The work function and density of states near the Fermi level of 8 films that contain silicon were calculated with RPBE, using GPAW, and are collected in the table. Before these calculations, the structures were relaxed with PBE.

| crystal | crystal structure | film | work function (eV) | DOS within 0.2 eV of the Fermi level (states/eV per atom) |
|---|---|---|---|---|
| HfSiTe(100) | P4/nmm | 3.7 Å | 4.20 | 0.8 |
| Ta2Si(101) | I4/mcm | 9.8 Å | 3.86 | 0.8 |
| ZrTa2Si6(001) | C222 | 20.1 Å | 3.99 | 0.4 |
| TiSiGe(110) | F222 | 6.4 Å | 4.53 | 0.5 |
| GaMoSi(0001) | P3_212 | 13.2 Å | 3.99 | 0.6 |
| Pt2SiGe(010) | P2_1/m | 7.3 Å | 4.63 | 0.4 |
| PtSi(001) | Pnma | 12.0 Å | 4.63 | 0.3 |
| Si3C(11-20) | R3m | 6.8 Å | 4.68 | 0.3 |

Of all the entries, Si3C(11-20) has the largest work function, at 4.68 eV. The smallest is that of Ta2Si(101), at 3.86 eV. Where the density of states near the Fermi level is higher, the work function is mostly smaller. HfSiTe(100) and ZrTa2Si6(001) go against this: HfSiTe(100) has the higher density of states near the Fermi level (0.8 states/eV per atom against 0.4 states/eV per atom), yet its work function is larger (4.20 eV against 3.99 eV).